### The elastic constant C12, Debye temperature and elastic constant C11 of crystals that contain potassium from calculation

We start with 8 crystals that contain potassium. Their elastic constant C12, Debye temperature and elastic constant C11 were calculated with LDA in SIESTA, and the table shows the results.

\begin{tabular}{lrrrr}
\hline
crystal & structure & C12 (GPa) & elastic Debye temperature (K) & C11 (GPa) \\
\hline
KNbO3 & R3m & 131 & 544 & 297 \\
KZnF3 & cubic perovskite & 61 & 472 & 178 \\
KCoF3 & cubic perovskite & 62 & 441 & 165 \\
KBa2BrO6 & Fm-3m & 42 & 404 & 209 \\
KLiSe & P4/nmm & 12 & 289 & 61 \\
K2BaS2 & P-3m1 & 26 & 245 & 59 \\
KNaSe & P4/nmm & 18 & 220 & 38 \\
K2InAgCl6 & Fm-3m & 23 & 177 & 72 \\
\hline
\end{tabular}

The Debye temperature follows the elastic constant C12 fairly well here. In most pairs of crystals, the one with the higher elastic constant C12 also has the higher Debye temperature. K2InAgCl6 and KLiSe are an example that does not fit. Although the elastic constant C12 of K2InAgCl6 is higher (23 GPa, versus 12 GPa for KLiSe), its Debye temperature is lower (177 K, versus 289 K).